For 12 crystals that contain oxygen the elastic constant C44 and Young's modulus were computed with MACE-MPA-0, using MACE, and the results are listed below.

```
crystal             C44 (GPa)  Young's modulus (GPa)
Sr3GaO (Pm-3m)           32.6                  63.86
CdPdO2 (P4/mmm)          12.5                 101.64
MgP2O6 (P4_2/mnm)       165.2                 392.77
RbLaPb2O6 (P4/mmm)       47.3                 141.20
Zr4Al2CO (P-3m1)         79.5                 167.99
BaSrGe2O6 (P4/mmm)      140.3                 265.33
LuTiSO6 (P312)           70.2                 189.81
SrSc2PbO6 (P4/mmm)       29.2                 115.82
LiCuPt2O6 (R32)          62.5                 130.04
La6LuYO12 (R-3)          44.0                 116.05
LiInAg6O4 (R-3m)          3.1                   9.39
LaTaSiGeO8 (I-4m2)       21.1                 125.74
```

At the top end of the Young's modulus column sits MgP2O6 with 392.77 GPa. At the bottom end sits LiInAg6O4 with 9.39 GPa. In most cases, a crystal whose elastic constant C44 is higher also has a Young's modulus that is higher. The trend does not hold everywhere. Sr3GaO has a higher elastic constant C44 than LaTaSiGeO8 (32.6 GPa vs. 21.1 GPa), and still its Young's modulus (63.86 GPa) is lower than that of LaTaSiGeO8 (125.74 GPa).

One caveat: whether all of these crystals can be made is not something this kind of calculation answers, and some exist only on paper.